### Calculated density, lattice parameter a and bulk modulus of crystals of the CsCl type

The table lists the density, lattice parameter a and bulk modulus of 6 crystals of the CsCl type, which we calculate with optB86b-vdW in VASP.

| crystal | density (g/cm³) | a (Å) | bulk modulus (GPa) |
|---|---|---|---|
| ThBi | 12.2 | 3.9146 | 79.6 |
| CaPd | 5.7 | 3.4903 | 61.9 |
| CuPd | 10.6 | 2.9877 | 169.6 |
| TiCo | 6.9 | 2.9498 | 171.2 |
| AlCo | 6.3 | 2.8353 | 186.8 |
| MnCo | 8.4 | 2.8258 | 210.9 |

- The table shows a tendency for the bulk modulus to decrease as the lattice parameter a increases.
- A comparison of ThBi and CaPd runs against this tendency. ThBi has the larger lattice parameter a of the two (3.9146 Å against 3.4903 Å), while its bulk modulus (79.6 GPa) is higher than that of CaPd (61.9 GPa).
- Grouping the 3 crystals that contain cobalt gives a mean bulk modulus of 189.6 GPa. Outside this group the mean is 103.7 GPa.